We ran r2SCAN calculations in the unnamed plane-wave code for 6 crystals that contain sulfur. The table shows the resulting band gap and cohesive energy.

```
crystal,structure,band gap (eV),cohesive energy (eV/atom)
ZnS,P6_3mc,2.72,3.2
SnSeS,P3m1,1.29,3.4
WSeS,P-3m1,1.21,5.2
MoSeS,P-3m1,1.07,4.5
CdS,Fm-3m,0.75,2.7
TiSeS,P3m1,0.00,4.8
```

Sorting by band gap does not bring any clear order into the cohesive energy. Of all entries, WSeS has the highest cohesive energy, 5.2 eV/atom. CdS has the lowest one, 2.7 eV/atom.